**Calculated elastic constant C13, elastic constant C12, volume per atom and shear modulus of crystals of space group R-3m**

UPET 0.3.1 calculations at the PET-MAD-S 1.6 level were carried out for 13 crystals of space group R-3m, and the resulting elastic constant C13, elastic constant C12, volume per atom and shear modulus are tabulated below.

```
crystal     C13 (GPa)  C12 (GPa)  volume per atom (Å³)  shear modulus (GPa)
Cu3Pt2            116     126.03                 13.32                 76.1
Hf2Ti3C5          108     113.22                 11.15                178.2
Si3Pb3N8           97     117.06                 11.69                114.2
InAgO2             81      69.39                 14.74                 27.8
Ni3Sn2Te2          58      54.75                 19.37                 25.6
Hg2SeS             50      55.40                 22.53                 15.3
La2CF              39      41.45                 19.78                 48.2
SrMgSe2            35      36.27                 25.32                 31.8
Al2CS              35      39.97                 11.93                117.6
MoGeO2             31     149.80                 11.71                 60.8
Mg6As3P            28      30.18                 22.89                 39.3
Zr3PtS8            18      25.57                 22.89                 24.6
Rb2KAu3Sb2         15      14.21                 32.69                  6.2
```

Among the crystals listed, MoGeO2 has the highest elastic constant C12, at 149.80 GPa, and Rb2KAu3Sb2 the lowest, at 14.21 GPa. Where the elastic constant C12 is higher, the volume per atom is, as a rule, smaller. This tendency is not followed by Hg2SeS and Al2CS. Although Hg2SeS has the higher elastic constant C12 (55.40 GPa against 39.97 GPa), its volume per atom is larger (22.53 Å³ against 11.93 Å³).